The band gaps of crystals that contain cadmium

Using PW91 in GPAW, we calculated the band gaps of 13 crystals that contain cadmium, and the results are collected in the table below. The structures used here come from an earlier relaxation with PBEsol, a different method from the one used for the values. The mean atomic mass is given by the formula of each crystal, not by the calculations.

| crystal | structure | mean atomic mass (u) | band gap (eV) |
|---|---|---|---|
| CdAu | WC type | 154.69 | 0.000 |
| ZnCdAsI | R3m | 94.90 | 0.000 |
| CdCu2SnSe4 | I-42m | 84.26 | 0.000 |
| CdO | zinc blende | 64.20 | 0.000 |
| Cd2HgSe2S | I-4m2 | 102.57 | 0.146 |
| Cd3HgTe4 | Cm | 131.03 | 0.329 |
| CdTe | zinc blende | 120.00 | 0.714 |
| ZnCdSe2 | P3m1 | 83.93 | 0.725 |
| Cd2SeS | P3m1 | 83.96 | 0.759 |
| MgCdO2 | P-4m2 | 42.18 | 1.092 |
| ZnCd2SeS2 | Imm2 | 72.22 | 1.147 |
| Mg7CdTe2Se2S4 | Pm | 51.50 | 1.560 |
| Mg3CdO4 | P-43m | 31.17 | 2.136 |

The mean atomic mass and the band gap pull in opposite directions for most of these crystals, a higher mean atomic mass generally coming with a smaller band gap. The comparison of CdTe with CdO goes against the trend. With 120.00 u to 64.20 u, CdTe has the higher mean atomic mass, but with 0.714 eV to 0.000 eV, its band gap is the larger of the two.

The same thing happens with Cd3HgTe4 and CdCu2SnSe4, whose mean atomic masses are 131.03 u and 84.26 u respectively. Despite the higher mean atomic mass, Cd3HgTe4 ends up with a band gap of 0.329 eV, which is larger than the 0.000 eV of CdCu2SnSe4. A mean band gap of 1.596 eV for the 3 crystals that contain magnesium compares with 0.382 eV for all the others.

Measured band gaps are usually larger than those that PW91 predicts.